**Calculated longitudinal speed of sound, transverse speed of sound and minimum optical phonon frequency of crystals of three elements**

Here are 19 crystals of three elements with their longitudinal speed of sound, transverse speed of sound and minimum optical phonon frequency. Every value was computed with SevenNet-0, and the runs were done in SevenNet.

| crystal | structure | longitudinal speed of sound (km/s) | transverse speed of sound (km/s) | min. optical phonon at Γ (cm⁻¹) |
|---|---|---|---|---|
| ScAl3O6 | R3 | 9.41 | 5.23 | 234.84 |
| Ti6AlN7 | C2/m | 9.75 | 5.32 | 166.57 |
| Al2PN | P3m1 | 7.04 | 3.55 | 153.38 |
| ScInN2 | P4/nmm | 6.89 | 3.79 | 107.00 |
| LiScO2 | Pnma | 6.99 | 3.73 | 101.11 |
| LiNi6P4 | P-6m2 | 5.99 | 2.40 | 97.71 |
| Ga2AsP | P-4m2 | 4.84 | 2.54 | 97.69 |
| InAuO3 | C2/c | 3.63 | 1.96 | 79.39 |
| ScIrSi3 | I4mm | 4.91 | 1.84 | 78.90 |
| TaCo2Ru | P4/mmm | 4.95 | 2.21 | 74.47 |
| TaW2Mo | Heusler | 4.39 | 1.42 | 67.22 |
| Al2CuPt | P3m1 | 4.14 | 1.58 | 61.71 |
| Al2CuAg | P-6m2 | 4.56 | 1.80 | 56.95 |
| LuGaIn2 | P4/mmm | 2.80 | 1.13 | 55.53 |
| Fe2NiPt | R-3m | 4.59 | 1.83 | 54.83 |
| Ni2PdPt | P2/m | 4.69 | 2.20 | 46.48 |
| InAuSn | P4/nmm | 2.45 | 0.78 | 28.16 |
| ThNa2F6 | P-62m | 3.82 | 1.97 | −55.69 |
| HfTaO4 | P4/mmm | 5.81 | 2.80 | −175.82 |

At the top of the range, the minimum optical phonon frequency of ScAl3O6 is highest, at 234.84 cm⁻¹. At the bottom sits HfTaO4, with −175.82 cm⁻¹. Sorting the table by longitudinal speed of sound shows that the minimum optical phonon frequency mostly increases along with it, in the sense that a higher longitudinal speed of sound tends to go with a higher minimum optical phonon frequency. Not every crystal fits, though. HfTaO4 has a longitudinal speed of sound of 5.81 km/s against 3.63 km/s for InAuO3, but its minimum optical phonon frequency, at −175.82 cm⁻¹, is lower than the 79.39 cm⁻¹ of InAuO3. Splitting the table helps here: crystals that contain tantalum (3 of them) average −11.38 cm⁻¹ in minimum optical phonon frequency, the remaining ones 85.28 cm⁻¹. If a phonon frequency in this table is negative, read it as imaginary. In that case the structure is not stable as it stands.